Mean nearest-neighbour distance and effective hole mass of crystals that contain lithium

Using Quantum ESPRESSO and PBE, the mean nearest-neighbour distance and effective hole mass were calculated for 14 crystals that contain lithium. The results are tabulated below.

| crystal | mean nearest-neighbour distance (Å) | hole mass (mₑ) |
|---|---|---|
| KNaLi2I2Cl2 (R3m) | 2.9157 | 0.819 |
| NaLiSe2 (P3m1) | 2.6777 | 1.012 |
| Li4BrCl3 (Pm-3m) | 2.6255 | 1.319 |
| Li2Zn2AsP (P-4m2) | 2.5164 | 0.167 |
| CsLi3S2 (P-3m1) | 2.5094 | 2.716 |
| Li4HCl3 (Pm-3m) | 2.5002 | 1.623 |
| LiS (P6_3/mmc) | 2.3814 | 0.887 |
| LiPO2 (R-3m) | 2.1306 | 1.028 |
| LiTaO3 (R-3c) | 1.9874 | 1.774 |
| CsLiNb2O6 (R3m) | 1.9856 | 1.894 |
| Li6ZnO4 (P4_2/nmc) | 1.9419 | 1.801 |
| Li2CuMo2O8 (P-1) | 1.8577 | 2.452 |
| LiO (P6_3/mmc) | 1.8099 | 3.126 |
| LiSiGeN3 (Cm) | 1.8090 | 1.997 |

The largest mean nearest-neighbour distance in the table belongs to KNaLi2I2Cl2 (2.9157 Å), and the smallest to LiSiGeN3 (1.8090 Å). A larger effective hole mass usually goes with a smaller mean nearest-neighbour distance in this table. The trend does not hold for CsLi3S2 and LiTaO3. Although the effective hole mass of CsLi3S2 is larger (2.716 mₑ compared with 1.774 mₑ), its mean nearest-neighbour distance of 2.5094 Å is larger than the 1.9874 Å of LiTaO3. Another exception concerns Li4BrCl3 and LiS. Although the effective hole mass of Li4BrCl3 (1.319 mₑ) is larger than that of LiS (0.887 mₑ), the mean nearest-neighbour distance of Li4BrCl3 (2.6255 Å) is larger than that of LiS (2.3814 Å). NaLiSe2 and LiPO2 have nearly the same effective hole mass (1.012 mₑ and 1.028 mₑ) but clearly different mean nearest-neighbour distances (2.6777 Å and 2.1306 Å).